**Crystals of three elements and their maximum zone-centre phonon frequency without LO shift, Poisson's ratio and elastic constant C13**

Each row of the table is one of 16 crystals of three elements. The columns give the maximum zone-centre phonon frequency without LO shift, Poisson's ratio and elastic constant C13 from PBE calculations. VASP was used for all of them.

```
crystal   structure  max. phonon at Γ, no LO shift (cm⁻¹)  Poisson's ratio  C13 (GPa)
Ta6CN2         P312                                675.73            0.271        185
W3MoO12         R-3                                994.76            0.227        128
TaVC           P3m1                                646.04            0.277        122
Hf2TiC3      I4/mmm                                690.36            0.203        106
InCuO2     P6_3/mmc                                677.60            0.364         93
Sc4AlN5        R-3m                                675.92            0.214         88
AlInO3         R-3c                                679.97            0.324         84
AlInO3          R3c                                656.12            0.263         81
NiBiO3          R3c                                471.78            0.305         76
B2PN           P3m1                                953.72            0.164         55
MnCdS2        P-3m1                                258.49            0.373         52
AlInS3          R-3                                359.03            0.323         47
Si2Ge3Sn      I-4m2                                372.13            0.207         39
Ge2SnPb       P-4m2                                199.24            0.268         30
Zn2TeSe         R3m                                198.62            0.288         28
Al2InSb3       P3m1                                308.26            0.262         23
```

The highest maximum zone-centre phonon frequency without LO shift in the table is that of W3MoO12. The lowest is that of Zn2TeSe. A higher elastic constant C13 usually means a higher maximum zone-centre phonon frequency without LO shift in this table. The link is a tendency, not an exact one. TaVC and B2PN do not fit the tendency. TaVC has a higher elastic constant C13 (122 GPa, against 55 GPa for B2PN). Its maximum zone-centre phonon frequency without LO shift is lower all the same (646.04 cm⁻¹, against 953.72 cm⁻¹). Split the table into two groups. The 3 crystals that contain nitrogen average 768.46 cm⁻¹ in maximum zone-centre phonon frequency without LO shift. The rest average 500.95 cm⁻¹.